## Results for films that contain oxygen: net spin moment per atom and band gap

For 10 films that contain oxygen, net spin moment per atom and band gap were calculated with HSE06 using the unnamed plane-wave code. The results are given below. Structural relaxation was performed separately, with r2SCAN.

\begin{tabular}{lrrrr}
\hline
crystal & crystal structure & film & net moment per atom (μB) & band gap (eV) \\
\hline
Nb2Cu3O8(010) & P-1 & 4.8 Å & 0.23 & 3.3 \\
TaCrO4(110) & I4\_1md & 4.6 Å & 0.50 & 3.6 \\
CrIn2TeO8(010) & Cmmm & 3.4 Å & 0.17 & 1.7 \\
CrAg2O2(10-10) & P-3m1 & 7.6 Å & 0.58 & 0.0 \\
NbVO4(110) & I4\_1md & 4.7 Å & 0.33 & 2.8 \\
VO2(110) & P4\_2/mnm & 9.6 Å & 0.33 & 0.0 \\
NbNiO4(001) & P2/c & 5.0 Å & 0.17 & 2.1 \\
Mg4NiO5(100) & C2/m & 17.1 Å & 0.20 & 0.5 \\
Ba3IrO6(010) & C2/m & 12.0 Å & 0.30 & 1.7 \\
TiRuO4(010) & Cmmm & 13.2 Å & 0.33 & 0.0 \\
\hline
\end{tabular}

Averaged over the 3 crystals that contain chromium, the net spin moment per atom is 0.42 μB. Averaged over the rest, it is 0.27 μB. In this set of crystals, band gap shows no clear dependence on net spin moment per atom.